**Crystals with the Heusler structure and their calculated minimum direct gap, formation energy and volume per atom**

The table below gives the minimum direct gap, formation energy and volume per atom of 8 crystals with the Heusler structure. I calculated all values with r2SCAN in GPAW.

| crystal | minimum direct gap (eV) | formation energy (eV/atom) | volume per atom (Å³) |
|---|---|---|---|
| CsK2Bi | 1.0 | -0.53 | 42.34 |
| CsK2Sb | 1.6 | -0.57 | 40.12 |
| Cs2BrCl | 5.6 | -2.18 | 38.08 |
| Cs2BrF | 5.5 | -2.33 | 33.81 |
| Li2TlSb | 0.5 | -0.47 | 21.83 |
| NaLi2Bi | 1.1 | -0.60 | 21.21 |
| Ca2AuN | 0.8 | -0.32 | 18.96 |
| NaLi2As | 2.3 | -0.71 | 16.48 |

At 42.34 Å³, the volume per atom of CsK2Bi is the largest in the set. The smallest volume per atom belongs to NaLi2As, with 16.48 Å³. In this table, the minimum direct gap and the volume per atom show no clear relation to each other. Averaged over the 4 crystals that contain caesium, the volume per atom is 38.59 Å³. For the rest of the table, the mean is 19.62 Å³.